Tabulated change in volume per atom and distance to the site's neighbours of point defects in crystals that contain selenium

Calculations with r2SCAN+D3(BJ) in GPAW 26.7.0 provided the change in volume per atom and distance to the site's neighbours of 11 point defects in crystals that contain selenium, which are listed in the table below.

```
crystal   crystal structure                                            defect  change in volume (%)  mean distance to neighbours (Å)
GaSe               P6_3/mmc  25% Bi, −0.8% biaxial strain in the (0001) plane                  4.75                            2.781
GaIn3Se4               P3m1    25% Sb, −2% biaxial strain in the (0001) plane                  3.67                            2.888
PtSe2             CdI2 type                        Sb-doped, cell of 27 atoms                  3.55                            2.676
Ta2Se                P4/nmm                                          12.5% Sb                  2.17                            3.024
GaInSe2               P-3m1                        Pb-doped, cell of 32 atoms                  1.21                            2.771
WMoSe2S2                R3m                        Sb-doped, cell of 24 atoms                  1.10                            2.711
In2TeSe              P6_3mc                        Sn-doped, cell of 32 atoms                  0.60                            2.778
HfSeS                 P-3m1                        Zr-doped, cell of 24 atoms                  0.13                            2.573
MgSe            zinc blende                                          12.5% Al                  0.12                            2.502
In4Se3S                P3m1                                          16.7% Br                 -0.01                            2.920
HfSe2             CdI2 type                        Sb-doped, cell of 27 atoms                 -0.69                            2.876
```

Here the change in volume per atom varies without clear regard to the distance to the site's neighbours. GaSe with 25% Bi and Pb-doped GaInSe2 have nearly the same distance to the site's neighbours, 2.781 Å and 2.771 Å, but clearly different values of change in volume per atom, 4.75 % and 1.21 %. With 3.024 Å, the distance to the site's neighbours of Ta2Se with 12.5% Sb is the largest in the table. That of MgSe with 12.5% Al, 2.502 Å, is the smallest.